**Calculated mean nearest-neighbour distance and density for crystals that contain lead**

What you see in the table are the mean nearest-neighbour distance and density of 16 crystals that contain lead, calculated with CHGNet 0.3.0 using the chgnet package. The mean atomic mass is not a calculated result. It follows directly from the formula.

```
crystal,mean nearest-neighbour distance (Å),density (g/cm³),mean atomic mass (u)
Ba2SnPbO6 (Fm-3m),2.2826,7.4,70
Cs2SnPbBr6 (P4/mmm),3.2006,4.2,107
SrPbTe2 (R-3m),3.3158,6.2,138
RuSnPb2O6 (P4/mmm),2.1765,9.0,73
ZrTiPb2O6 (R3m),2.0651,7.7,65
CaNbFePbO6 (F-43m),2.1698,6.3,49
ZrTiPb2O6 (P4mm),2.0710,7.4,65
ScTaPb2O6 (Pmm2),2.0916,8.6,74
PbTiO3 (P4mm),1.9887,6.9,61
SnPbO3 (Amm2),2.1264,8.7,75
HfPb (CsCl type),3.1275,13.6,193
Pb3Te2Se (P-3m1),3.1915,7.9,159
PbF2 (Pnma),2.4544,8.0,82
WSi3Pb3O12 (R3),1.7945,5.5,57
Zr3PbO4F6 (Fm-3m),2.2152,6.4,47
Hf2SiPbO8 (P2),1.9246,8.6,60
```

As a rough pattern, crystals with a higher mean atomic mass also tend to have a larger mean nearest-neighbour distance, though not every pair follows it. ZrTiPb2O6 (R3m) and Zr3PbO4F6 go against the trend. ZrTiPb2O6 (R3m) has the higher mean atomic mass of the two (65 u versus 47 u), but its mean nearest-neighbour distance of 2.0651 Å is smaller than the 2.2152 Å we get for Zr3PbO4F6. ZrTiPb2O6 (P4mm) and CaNbFePbO6 break the pattern too. ZrTiPb2O6 (P4mm) has the higher mean atomic mass of the two (65 u against 49 u), but its mean nearest-neighbour distance of 2.0710 Å is smaller than the 2.1698 Å of CaNbFePbO6. Of all the crystals here, SrPbTe2 has the largest mean nearest-neighbour distance, at 3.3158 Å, and WSi3Pb3O12 has the smallest, at 1.7945 Å.